Computed values of Poisson's ratio, elastic constant C12, transverse speed of sound and Young's modulus for crystals that contain cobalt

The table lists the Poisson's ratio, elastic constant C12, transverse speed of sound and Young's modulus of 13 crystals that contain cobalt, all calculated with PET-OMat-S in UPET 0.3.1.

| crystal | structure | Poisson's ratio | C12 (GPa) | transverse speed of sound (km/s) | Young's modulus (GPa) |
|---|---|---|---|---|---|
| ThCo2 | P6/mmm | 0.36 | 110 | 1.68 | 83 |
| InCoAgPd | P3m1 | 0.37 | 87 | 1.72 | 79 |
| CoNi2Ge6 | I4/mmm | 0.38 | 107 | 2.07 | 87 |
| MnFeCo6 | Fm-3m | 0.21 | 80 | 2.96 | 185 |
| Al3Co2 | P-3m1 | 0.27 | 94 | 3.94 | 190 |
| Fe2CoSn | F-43m | 0.30 | 119 | 2.72 | 174 |
| CoNi2RuSi8 | P4mm | 0.36 | 106 | 2.97 | 124 |
| Al5Co4Pt | P4/mmm | 0.28 | 91 | 3.43 | 232 |
| MgTi4CoO8 | F-43m | 0.32 | 112 | 3.74 | 159 |
| TiNbCo2 | P4/mmm | 0.35 | 127 | 2.81 | 167 |
| ZrInFeCo | F-43m | 0.25 | 90 | 3.11 | 210 |
| Co2NiPt | I4/mmm | 0.26 | 149 | 2.73 | 238 |
| ThCoPb | P-62m | 0.33 | 78 | 1.76 | 103 |

In most cases, a higher Young's modulus went with a lower Poisson's ratio. One counterexample was Al5Co4Pt, whose Young's modulus of 232 GPa was higher than that of MnFeCo6, at 185 GPa. Its Poisson's ratio, 0.28, was nevertheless higher than the 0.21 found for MnFeCo6. No crystal in the table had a Poisson's ratio above that of CoNi2Ge6, which was 0.38, or below that of MnFeCo6, which was 0.21.